### Worked example: minimum optical phonon frequency and maximum zone-centre phonon frequency without LO shift for crystals that contain nitrogen

This exercise uses calculated data for 15 crystals that contain nitrogen. The table gives minimum optical phonon frequency and maximum zone-centre phonon frequency without LO shift, obtained with PET-OMat-S in UPET 0.3.1.

| crystal | min. optical phonon at Γ (cm⁻¹) | max. phonon at Γ, no LO shift (cm⁻¹) |
|---|---|---|
| NaNO3 (R-3c) | 74 | 1372 |
| GaGeN2 (P6_3/mmc) | 54 | 795 |
| Al2Ga2InN5 (R3m) | 72 | 786 |
| Ca3Mg3N4 (P2/m) | 44 | 688 |
| Ta2WCN2 (P-6m2) | 107 | 684 |
| Hf2SiN3 (C2/m) | −282 | 665 |
| Sc2AlInN4 (Cm) | 145 | 626 |
| HfV2WN2 (P4mm) | 99 | 625 |
| Ti2N (rutile) | 231 | 621 |
| Hf2TiVN4 (I4/mmm) | −26 | 618 |
| Nb5C2N3 (R-3m) | 79 | 596 |
| Ga3InSbN3 (Pmm2) | 59 | 585 |
| ZrNbCN (P4/mmm) | 193 | 551 |
| TaMoN2 (P-3m1) | 147 | 550 |
| CaGaTlN2 (Cm) | −40 | 490 |

Of all the crystals, Ti2N has the highest minimum optical phonon frequency, with 231 cm⁻¹. At the other end stands Hf2SiN3, with −282 cm⁻¹. We look for a trend between the minimum optical phonon frequency and the maximum zone-centre phonon frequency without LO shift. This table shows none. We now average the minimum optical phonon frequency over two groups. For the 3 crystals that contain hafnium, the mean is −70 cm⁻¹. For all others it is 97 cm⁻¹.

Look at the signs of the phonon frequencies in the table. A negative value marks an imaginary frequency. Such a frequency tells us that this form of the structure is not stable.